For 10 crystals of space group P2/m, we calculated the density, formation energy and volume per atom with PBEsol, using VASP. The results are collected in the table below.

| crystal | density (g/cm³) | formation energy (eV/atom) | volume per atom (Å³) |
|---|---|---|---|
| Mg2ZnCd3S6 | 4.79 | -0.8185 | 18.6 |
| HfGe3O8 | 7.15 | -2.2052 | 10.2 |
| Pb3TeSe2 | 8.34 | -0.4667 | 30.1 |
| Ti8Si5Ge3 | 5.23 | -0.5804 | 14.7 |
| HfSi3O8 | 6.05 | -2.8979 | 8.9 |
| InAgAuSn | 10.10 | -0.1156 | 22.1 |
| HfSn3O8 | 7.48 | -2.2387 | 12.3 |
| Al6CoCu4Ru | 5.89 | -0.2162 | 13.5 |
| ReW6Mo | 18.50 | 0.0299 | 15.5 |
| TaNb7N8 | 9.32 | -1.2044 | 10.5 |

Of all the entries, ReW6Mo reaches the highest formation energy (0.0299 eV/atom), while HfSi3O8 has the lowest formation energy (-2.8979 eV/atom). On the whole, the volume per atom rises with the formation energy.

Compare Al6CoCu4Ru and Mg2ZnCd3S6. Al6CoCu4Ru has the higher formation energy, -0.2162 eV/atom against -0.8185 eV/atom, yet the volume per atom of Al6CoCu4Ru, at 13.5 Å³, is smaller than the 18.6 Å³ of Mg2ZnCd3S6. The tendency also fails for ReW6Mo compared with Pb3TeSe2. The formation energy of ReW6Mo is higher (0.0299 eV/atom against -0.4667 eV/atom), and yet its volume per atom is smaller than that of Pb3TeSe2 (15.5 Å³ against 30.1 Å³). In the series HfSi3O8 -2.8979 eV/atom, HfGe3O8 -2.2052 eV/atom, HfSn3O8 -2.2387 eV/atom, where only one element changes down its group, the formation energy neither rises nor falls consistently. Splitting the table, we find a mean formation energy of -2.4473 eV/atom for the 3 crystals that contain hafnium and of -0.4817 eV/atom for all others.